## Calculated shear modulus, Debye temperature, longitudinal speed of sound and density of crystals that contain hafnium

Using r2SCAN in the unnamed plane-wave code, we calculated the shear modulus, Debye temperature, longitudinal speed of sound and density of 9 crystals that contain hafnium, and the results are collected in the table below.

| crystal | shear modulus (GPa) | elastic Debye temperature (K) | longitudinal speed of sound (km/s) | density (g/cm³) |
|---|---|---|---|---|
| MgSc2HfO6 (R3) | 85.3 | 574.24 | 7.2 | 5.6 |
| MgHfAl2O6 (R3) | 109.8 | 661.84 | 7.5 | 6.0 |
| HfTi3N2 (Amm2) | 115.0 | 553.72 | 7.0 | 7.4 |
| HfVB2 (P4/mmm) | 119.1 | 533.32 | 6.3 | 8.8 |
| HfO2 (Pa-3) | 112.6 | 491.28 | 6.3 | 10.2 |
| Hf3AlC2 (P6_3/mmc) | 130.9 | 464.05 | 5.6 | 10.6 |
| HfTa3Al2C2 (P3m1) | 130.9 | 458.27 | 5.7 | 11.3 |
| ZrHf3N4 (P-6m2) | 170.1 | 545.21 | 6.4 | 12.1 |
| Hf4C3N (Pm-3m) | 205.6 | 567.38 | 6.4 | 12.9 |

No crystal in the table has a density above that of Hf4C3N, which comes to 12.9 g/cm³, and none falls below that of MgSc2HfO6, at 5.6 g/cm³. As a loose trend, the shear modulus is higher in those crystals whose density is higher. The trend is not without exceptions. The density of HfO2 is higher than that of HfTi3N2, 10.2 g/cm³ compared with 7.4 g/cm³, but the shear modulus of HfO2 is lower: 112.6 GPa against 115.0 GPa. If the table is split in two, the 3 crystals that contain oxygen average 7.3 g/cm³ in density, while the remaining ones average 10.5 g/cm³.